### Calculated density and mean nearest-neighbour distance of crystals of space group Cmmm

For 17 crystals of space group Cmmm, the density and mean nearest-neighbour distance were calculated with PET-MAD-S 1.6 using UPET 0.3.1, and the results are collected in the following table. The mean atomic mass in the table is not a result of the calculations but follows from the formula.

```
crystal    density (g/cm³)  mean nearest-neighbour distance (Å)  mean atomic mass (u)
W5Mo                17.651                               2.7419                169.19
CsInI4               4.081                               3.0498                125.89
SnBrCl               3.804                               2.8820                 78.02
VMoGe4               8.259                               2.6562                 72.90
HfSnS4               5.175                               2.5067                 70.91
SrBrCl               3.095                               2.9431                 67.66
AlAg                 6.679                               2.7332                 67.43
MoSiGe               7.703                               2.6105                 65.55
W2MoS6O3             4.359                               2.1168                 58.67
KAl2TlCl8            3.092                               2.5113                 48.42
TaVO5                4.324                               1.8297                 44.56
GeTeO4               6.138                               1.9542                 44.04
CuSbF4               4.842                               2.1573                 43.55
Ti4Si3Ge             4.873                               2.6089                 43.54
MoTeO6               4.509                               1.8945                 39.94
TiTeO4               5.452                               2.0064                 39.91
ScTi3C4              4.561                               2.1814                 29.58
```

The mean nearest-neighbour distance spans from 1.8297 Å for TaVO5 up to 3.0498 Å for CsInI4. A tendency can be seen for the mean nearest-neighbour distance to be larger in crystals whose mean atomic mass is higher. TaVO5 and ScTi3C4 run against this tendency: the mean atomic mass of TaVO5 is higher (44.56 u against 29.58 u), yet its mean nearest-neighbour distance is smaller (1.8297 Å against 2.1814 Å). Further, the mean nearest-neighbour distance of W2MoS6O3 (2.1168 Å) is smaller than that of Ti4Si3Ge (2.6089 Å), even though W2MoS6O3 has the higher mean atomic mass of the two, with 58.67 u against 43.54 u.